Data set: maximum gap near the Fermi level and maximum atomic spin moment of point defects in crystals that contain oxygen

Here we report the maximum gap near the Fermi level and maximum atomic spin moment for 8 point defects in crystals that contain oxygen, all calculated with PBE+D3(BJ) using SIESTA. The crystal structures come from an earlier relaxation with r2SCAN.

\begin{tabular}{lrrrr}
\hline
crystal & crystal structure & defect & max. gap near the Fermi level (eV) & max. spin moment of an atom (μB) \\
\hline
SiGe2SnO8 & Imm2 & Ge vacancy (site 2 of 2), cell of 35 atoms & 1.7 & 0.858 \\
SiO2 & P4\_2/mnm & N-doped, cell of 24 atoms & 4.2 & 0.660 \\
MgIn2O4 & spinel & In vacancy, cell of 27 atoms & 1.6 & 0.483 \\
MgO & wurtzite & Mg vacancy, cell of 35 atoms & 3.3 & 0.402 \\
BaO & rock salt & Ba vacancy, cell of 31 atoms & 2.4 & 0.260 \\
CdCO3 & R-3c & 12.5\% B & 2.7 & 0.202 \\
In2O3 & R-3c & Hg-doped, cell of 30 atoms & 0.4 & 0.138 \\
LiNO3 & R-3c & Li vacancy, cell of 29 atoms & 3.0 & 0.068 \\
\hline
\end{tabular}

Across these crystals, the maximum gap near the Fermi level and the maximum atomic spin moment do not relate in any obvious pattern. The Ge vacancy in SiGe2SnO8 has the largest maximum atomic spin moment in the table, at 0.858 μB, and the Li vacancy in LiNO3 has the smallest, at 0.068 μB.